The table lists the calculated mean nearest-neighbour distance, band gap and formation energy of 8 crystals of space group P6_3/mmc that contain oxygen. All values were obtained with PBE in VASP 6.6.1.

| crystal | mean nearest-neighbour distance (Å) | band gap (eV) | formation energy (eV/atom) |
|---|---|---|---|
| HgBiO2 | 2.3223 | 0.0 | -0.6123 |
| NaBiO2 | 2.2183 | 0.4 | -1.1290 |
| GaAuO2 | 2.0474 | 0.0 | -1.1605 |
| KLiO | 2.2912 | 2.5 | -1.3593 |
| GaInCd2O5 | 2.1065 | 0.2 | -1.3725 |
| Zn4GaInO7 | 2.0011 | 1.0 | -1.5447 |
| Ba3Nb2PbO9 | 2.1713 | 2.8 | -2.6668 |
| ScGaO3 | 1.9923 | 2.7 | -2.6827 |

Where the band gap is larger, the formation energy is mostly lower. An exception to this trend is NaBiO2: its band gap is larger than that of GaAuO2 (0.4 eV vs 0.0 eV), yet its formation energy is higher (-1.1290 eV/atom vs -1.1605 eV/atom).